Calculations with MACE-MPA-0 in MACE were made for 13 crystals of space group P2_1/m, and the formation energy and volume per atom obtained from them are listed below.

```
crystal     formation energy (eV/atom)  volume per atom (Å³)
SiSn2C                           0.430                  21.4
LaYO3                           -3.610                  15.2
Hf2TiMoSi2                      -0.723                  16.7
SiGe2P4                          0.154                  22.6
ZrHfNiP                         -0.984                  16.4
HfGe2N4                         -0.538                  13.8
CsAsH2O4                        -1.534                  16.7
ZrSiO4                          -3.080                  11.1
VCo2NiSi2                       -0.524                  11.5
TaNbO5                          -2.885                  14.4
Re2SbS2                         -0.179                  18.5
CuAg2Sn                          0.029                  17.8
Pd2SiGe                         -0.505                  15.5
```

As a tendency, the volume per atom increased along with the formation energy across the table. This did not hold for VCo2NiSi2 and CsAsH2O4. The formation energy of VCo2NiSi2 was higher (-0.524 eV/atom against -1.534 eV/atom), while its volume per atom was smaller (11.5 Å³ against 16.7 Å³). Of all the crystals listed, SiSn2C had the highest formation energy and LaYO3 the lowest. The mean formation energy was -2.777 eV/atom for the 4 crystals that contain oxygen and -0.316 eV/atom for the others.